**Values of density of states near the Fermi level and distance to the site's neighbours for point defects in crystals that contain germanium**

In the following table, 8 point defects in crystals that contain germanium are compared by their density of states near the Fermi level and distance to the site's neighbours, as calculated with LDA in GPAW 26.7.0.

| crystal | crystal structure | defect | DOS within 0.4 eV of the Fermi level (states/eV per atom) | mean distance to neighbours (Å) |
|---|---|---|---|---|
| Si2GeSn | P3m1 | C-doped, cell of 32 atoms | 0.09 | 2.159 |
| W2Si3Ge | Aem2 | 5.56% Al | 0.18 | 2.639 |
| TiGe2 | Fddd | 25% Hf | 0.35 | 2.796 |
| Si4Ge3C | P-43m | Bi-doped, cell of 64 atoms | 0.12 | 2.579 |
| Si2Ge3C | Imm2 | 16.7% Bi | 0.16 | 2.479 |
| GeSeS | P-3m1 | 12.5% In | 0.25 | 2.634 |
| Si2GeC | Cm | 16.7% B | 0.12 | 1.976 |
| WMoSi3Ge | P4mm | Nb-doped, cell of 24 atoms | 0.20 | 2.623 |

The highest density of states near the Fermi level belongs to TiGe2 with 25% Hf (0.35 states/eV per atom), the lowest to C-doped Si2GeSn (0.09 states/eV per atom). In most cases, a crystal with a higher density of states near the Fermi level than another also has the larger distance to the site's neighbours of the two. Against this tendency, the distance to the site's neighbours of Si2Ge3C with 16.7% Bi is smaller than that of Bi-doped Si4Ge3C, 2.479 Å as opposed to 2.579 Å, even though Si2Ge3C with 16.7% Bi has the higher density of states near the Fermi level of the two (0.16 states/eV per atom as opposed to 0.12 states/eV per atom). For the 3 crystals that contain carbon, the mean density of states near the Fermi level comes to 0.13 states/eV per atom, whereas the other crystals average 0.21 states/eV per atom.